For 20 crystals of three elements, the maximum zone-centre phonon frequency without LO shift, formation energy and minimum optical phonon frequency were calculated in MACE with MACE-MPA-0, and the table collects the results.

| crystal | structure | max. phonon at Γ, no LO shift (cm⁻¹) | formation energy (eV/atom) | min. optical phonon at Γ (cm⁻¹) |
|---|---|---|---|---|
| CoRu2Sn | Heusler | 195 | 0.12 | 125 |
| CoCuMo2 | P3m1 | 195 | 0.31 | 13 |
| CoNiPt2 | Pmm2 | 216 | -0.06 | 91 |
| CrRuAs2 | Pmc2_1 | 226 | -0.21 | 83 |
| Co2RhIr | R-3m | 232 | 0.07 | 77 |
| RbNaSe | Cmcm | 249 | -0.93 | -51 |
| HfAlNi6 | P4/mmm | 288 | -0.49 | 118 |
| In7Sb4P3 | Imm2 | 289 | -0.14 | 30 |
| GaAuS2 | P3m1 | 331 | -0.24 | 24 |
| NaNdO2 | I4_1/amd | 366 | -2.79 | 81 |
| Ta2VAl9 | Fmmm | 379 | -0.31 | 87 |
| Sc3GaO | Pm-3m | 433 | -1.58 | 142 |
| SrTiO3 | R3m | 546 | -3.30 | 105 |
| Ti2AlN3 | P6_3mc | 572 | -1.39 | 84 |
| CaCdO2 | P4/mmm | 582 | -2.14 | -171 |
| ZrGeO4 | P4/mmm | 626 | -2.27 | -307 |
| Y2ZrO5 | Pnma | 742 | -3.60 | 67 |
| Sr3TiO5 | I4/mcm | 757 | -3.08 | -87 |
| LiBS2 | R3m | 773 | -0.50 | 108 |
| ScTaO4 | P2_1 | 792 | -3.32 | 105 |

Where the formation energy was higher, the maximum zone-centre phonon frequency without LO shift was usually lower. This did not hold for LiBS2 and NaNdO2. LiBS2 had a higher formation energy (-0.50 eV/atom, against -2.79 eV/atom for NaNdO2), and yet its maximum zone-centre phonon frequency without LO shift was higher: 773 cm⁻¹ against 366 cm⁻¹. CoCuMo2 had the highest formation energy, 0.31 eV/atom, and Y2ZrO5 the lowest, -3.60 eV/atom. With almost equal formation energy (-3.30 eV/atom for SrTiO3, -3.32 eV/atom for ScTaO4), the two differed clearly in maximum zone-centre phonon frequency without LO shift, at 546 cm⁻¹ and 792 cm⁻¹.

Where the table showed a negative phonon frequency, this stood for an imaginary frequency, and the structure was therefore not stable in this form.